The table below lists the formation energy and band gap of 10 crystals of space group P2/m that contain iodine, as calculated with PBEsol in GPAW. The band gaps given by PBEsol are typically below the measured values.

```
crystal      formation energy (eV/atom)  band gap (eV)
Na3Li3I2Cl4                       -1.67            3.0
K8SnPbI12                         -1.39            2.5
NaMgHI2                           -0.90            2.3
MgScSe2I                          -1.14            1.0
MgInS2I                           -0.73            1.0
MgInSe2I                          -0.65            0.5
MgGaSe2I                          -0.60            0.4
MnGaSe2I                          -0.21            0.0
VCuI2F                            -0.77            0.0
MgInTe2I                          -0.44            0.0
```

The band gaps roughly run against the formation energies, with the smaller band gaps found mostly among the crystals of higher formation energy. This does not hold for MgInSe2I compared with VCuI2F. With a higher formation energy, -0.65 eV/atom versus -0.77 eV/atom, MgInSe2I nonetheless has a larger band gap, 0.5 eV versus 0.0 eV. The 4 crystals that contain selenium have a mean band gap of 0.5 eV, against 1.5 eV for the rest.